Results for crystals with the wurtzite structure, lattice parameter c and mean nearest-neighbour distance

The table lists 10 crystals with the wurtzite structure. For each, the lattice parameter c and mean nearest-neighbour distance come from vdW-DF-cx calculations run in SIESTA.

| crystal | c (Å) | mean nearest-neighbour distance (Å) |
|---|---|---|
| CdS | 6.765 | 2.54 |
| WN | 6.470 | 2.00 |
| CdTe | 7.492 | 2.81 |
| InN | 5.788 | 2.18 |
| MgSe | 6.856 | 2.60 |
| LiI | 7.421 | 2.80 |
| LiF | 4.790 | 1.91 |
| ZnSe | 6.602 | 2.47 |
| LiCl | 6.219 | 2.41 |
| PtGe | 8.679 | 2.48 |

Of the crystals in the table, CdTe has the largest mean nearest-neighbour distance, 2.81 Å, and LiF the smallest mean nearest-neighbour distance, 1.91 Å. In most cases, the crystal with the larger lattice parameter c also has the larger mean nearest-neighbour distance. PtGe and MgSe go against this. The lattice parameter c of PtGe is larger (8.679 Å against 6.856 Å), but its mean nearest-neighbour distance is smaller (2.48 Å against 2.60 Å).